## Formation energy and maximum zone-centre phonon frequency without LO shift computed for crystals of space group P4_2/mnm

Calculations with MACE-MPA-0 in MACE 0.3.16 give the formation energy and maximum zone-centre phonon frequency without LO shift of the 17 crystals of space group P4_2/mnm shown in the table.

```
crystal    formation energy (eV/atom)  max. phonon at Γ, no LO shift (cm⁻¹)
TiO2                           -3.180                                760.78
MgNb2O6                        -2.780                                838.56
Ta2ZnO6                        -2.708                                853.73
NbO2                           -2.591                                534.02
Ti2Sn3O10                      -2.343                                731.33
MgP2O6                         -2.069                                969.02
SnO2                           -1.825                                706.43
GeO2                           -1.784                                775.29
MgAs2O6                        -1.654                                792.59
K2Zn6O7                        -1.528                                667.56
CaBi2O6                        -1.488                                611.93
K3PtO2                         -1.089                                535.64
Cs3PtO2                        -1.039                                515.74
CdBi2O6                        -1.033                                598.56
NbNi4P2                        -0.631                                401.12
MgCu4P2                        -0.214                                339.62
AlW2                           -0.021                                338.21
```

In general, the higher the maximum zone-centre phonon frequency without LO shift, the lower the formation energy, although the trend is not strict. The trend does not hold for every pair. MgP2O6 has the higher maximum zone-centre phonon frequency without LO shift (969.02 cm⁻¹ against 760.78 cm⁻¹), yet its formation energy is higher than that of TiO2 (-2.069 eV/atom against -3.180 eV/atom). The maximum zone-centre phonon frequency without LO shift hardly separates NbO2 (534.02 cm⁻¹) from K3PtO2 (535.64 cm⁻¹). The formation energy does: -2.591 eV/atom against -1.089 eV/atom. The mean maximum zone-centre phonon frequency without LO shift is 706.51 cm⁻¹ over the 14 crystals that contain oxygen and 359.65 cm⁻¹ over the rest. Reading down the maximum zone-centre phonon frequency without LO shift column, the highest value is that of MgP2O6, 969.02 cm⁻¹, and the lowest value is that of AlW2, 338.21 cm⁻¹.